Using PySCF 2.15.1 with PBE, maximum atomic spin moment and Fermi velocity were calculated for 11 crystals of two elements. The table gives the results. Mean atomic masses come from the formulas, not from the calculations.

| crystal | max. spin moment of an atom (μB) | mean Fermi velocity (×10⁵ m/s) | mean atomic mass (u) |
|---|---|---|---|
| DyGa2 (P6/mmm) | 5.1 | 6.30 | 101 |
| HoB2 (P6/mmm) | 4.0 | 6.04 | 62 |
| MnTe (NiAs type) | 4.3 | 4.60 | 91 |
| FeCo (CsCl type) | 2.9 | 4.45 | 57 |
| MnSe (NiAs type) | 4.5 | 3.90 | 67 |
| TiW (P4/mmm) | 0.3 | 3.86 | 116 |
| FeRh (CsCl type) | 3.2 | 2.96 | 79 |
| VRu (CsCl type) | 0.0 | 2.91 | 76 |
| CoSi (CsCl type) | 0.7 | 2.66 | 44 |
| ErAs (rock salt) | 2.7 | 0.56 | 121 |
| ErS (zinc blende) | 2.0 | 0.17 | 100 |

Sorting by maximum atomic spin moment puts the crystals roughly, but not strictly, in order of rising Fermi velocity. Not every pair fits. ErAs has 2.7 μB for the maximum atomic spin moment and TiW has 0.3 μB, but the Fermi velocity of ErAs (0.56 ×10⁵ m/s) is lower than that of TiW (3.86 ×10⁵ m/s). A further exception: ErS has the larger maximum atomic spin moment (2.0 μB against 0.0 μB for VRu), but its Fermi velocity (0.17 ×10⁵ m/s) is lower than the 2.91 ×10⁵ m/s of VRu.